**Calculated outward shift of the neighbours, maximum shift of a host atom and defect formation energy for bismuth vacancies**

Below are 8 bismuth vacancies. Their outward shift of the neighbours, maximum shift of a host atom and defect formation energy come from calculations with SevenNet-0+D3(BJ), run in SevenNet 0.13.0.

| crystal | crystal structure | defect | mean outward shift of neighbours (Å) | max. shift of a host atom (Å) | defect formation energy (eV) |
|---|---|---|---|---|---|
| SrBi2O6 | P-31m | Bi vacancy, cell of 26 atoms | 0.165 | 1.130 | 7.30 |
| BiTe | P-3m1 | Bi vacancy (site 3 of 3), cell of 35 atoms | 0.141 | 0.185 | 1.32 |
| Bi2SO2 | I4/mmm | Bi vacancy, cell of 24 atoms | 0.126 | 0.185 | 4.86 |
| BiSbTe3 | – | Bi vacancy, sheet, cell of 19 atoms | 0.112 | 1.791 | 1.41 |
| BiSe | P-3m1 | Bi vacancy (site 3 of 3), cell of 35 atoms | 0.108 | 0.166 | 1.17 |
| Li3Bi | P6_3/mmc | Bi vacancy, cell of 23 atoms | 0.060 | 0.408 | 0.37 |
| Bi3SbTe5S | Cm | Bi vacancy (site 3 of 3), cell of 29 atoms | 0.039 | 0.258 | 1.33 |
| Bi2Te3 | R-3m | Bi vacancy, cell of 34 atoms | -0.043 | 0.154 | 0.77 |

The Bi vacancy in SrBi2O6 has the highest defect formation energy in the table, 7.30 eV. At the other end, the Bi vacancy in Li3Bi has the lowest defect formation energy, 0.37 eV. Compare the columns for defect formation energy and outward shift of the neighbours. Where the defect formation energy is higher, the outward shift of the neighbours is mostly larger too. The Bi vacancy in BiSbTe3 and the Bi vacancy in BiTe go against this tendency. The Bi vacancy in BiSbTe3 has the higher defect formation energy of the two (1.41 eV and 1.32 eV), but its outward shift of the neighbours of 0.112 Å is smaller than that of the Bi vacancy in BiTe, which is 0.141 Å. The Bi vacancy in BiTe and the Bi vacancy in Bi3SbTe5S have nearly the same defect formation energy, 1.32 eV and 1.33 eV. Their values of outward shift of the neighbours, however, differ clearly: 0.141 Å against 0.039 Å. For the defect formation energy, a mean of 1.21 eV holds for the 4 crystals that contain tellurium, and a mean of 3.42 eV for the others.